## Results for crystals that contain oxygen: mean nearest-neighbour distance, elastic constant C44 and shear modulus

Calculated values of mean nearest-neighbour distance, elastic constant C44 and shear modulus follow for 11 crystals that contain oxygen. Method: SevenNet-l3i5. Program: SevenNet. Mean atomic mass comes from the chemical formula, not from the calculations.

| crystal | structure | mean nearest-neighbour distance (Å) | C44 (GPa) | mean atomic mass (u) | shear modulus (GPa) |
|---|---|---|---|---|---|
| CuO | P6_3mc | 1.96 | 7.48 | 39.8 | 4.0 |
| Na2BeO2 | I4/mmm | 1.81 | 11.86 | 17.4 | 22.7 |
| KNb2BiO6 | P4/mmm | 2.20 | 12.01 | 53.0 | 37.2 |
| LaFeSO2 | P4/mmm | 2.24 | 21.48 | 51.8 | 45.4 |
| MgZn3Cu2O6 | R3 | 1.98 | 21.63 | 37.0 | 20.7 |
| CaTaO3 | cubic perovskite | 2.18 | 21.66 | 53.8 | 52.5 |
| NaLaIrO4 | I4mm | 2.09 | 27.21 | 59.7 | 41.2 |
| CaZn3O4 | P-43m | 2.05 | 40.40 | 37.5 | 27.5 |
| ZnIn2O4 | spinel | 2.10 | 66.95 | 51.3 | 57.0 |
| Mg2ZnCuO4 | P4mm | 2.12 | 84.69 | 30.2 | 64.4 |
| LaYAl2O6 | P-3m1 | 1.96 | 111.13 | 37.8 | 53.7 |

LaYAl2O6 has the highest elastic constant C44 in the table, at 111.13 GPa. CuO has the lowest, at 7.48 GPa. The trend is positive. Crystals whose elastic constant C44 is higher usually show a higher shear modulus. CaZn3O4 and LaFeSO2 go against this. CaZn3O4 has the higher elastic constant C44 (40.40 GPa against 21.48 GPa), yet its shear modulus is lower: 27.5 GPa against 45.4 GPa. Compare also MgZn3Cu2O6 with KNb2BiO6. The elastic constant C44 is higher for MgZn3Cu2O6 (21.63 GPa) than for KNb2BiO6 (12.01 GPa). The shear modulus does not follow. It is lower for MgZn3Cu2O6 (20.7 GPa) than for KNb2BiO6 (37.2 GPa). A similar elastic constant C44 does not mean a similar shear modulus. MgZn3Cu2O6 and CaTaO3 show 21.63 GPa and 21.66 GPa, but 20.7 GPa and 52.5 GPa.